Calculated maximum atomic spin moment and maximum gap near the Fermi level for point defects in crystals that contain niobium

Here 8 point defects in crystals that contain niobium appear with their maximum atomic spin moment and maximum gap near the Fermi level, each computed with PBE using GPAW. All structures were relaxed with PBEsol before these calculations.

```
crystal      crystal structure                             defect  max. spin moment of an atom (μB)  max. gap near the Fermi level (eV)
LiNbF6                     R-3         Mo-doped, cell of 32 atoms                             0.812                               3.922
Sc2TaNbO8                   P2         Hf-doped, cell of 24 atoms                             0.309                               3.686
LaNbO4                    C2/c  Nb interstitial, cell of 25 atoms                             0.346                               2.425
YNbO4                     C2/c                            12.5% N                             0.253                               2.172
Li2TaNbO6                   R3         Re-doped, cell of 40 atoms                             1.254                               1.932
ScNbPb2O6                 Amm2                            16.7% N                             0.254                               1.782
NbCu3S4                  P-43m       Nb vacancy, cell of 31 atoms                             0.095                               1.104
TaNbAl2N4O2                 P1         Si-doped, cell of 30 atoms                             0.179                               0.621
```

Crystals with a larger maximum gap near the Fermi level mostly have a larger maximum atomic spin moment as well. Compare Hf-doped Sc2TaNbO8 with Re-doped Li2TaNbO6: Hf-doped Sc2TaNbO8 has the larger maximum gap near the Fermi level (3.686 eV versus 1.932 eV) but the smaller maximum atomic spin moment (0.309 μB versus 1.254 μB).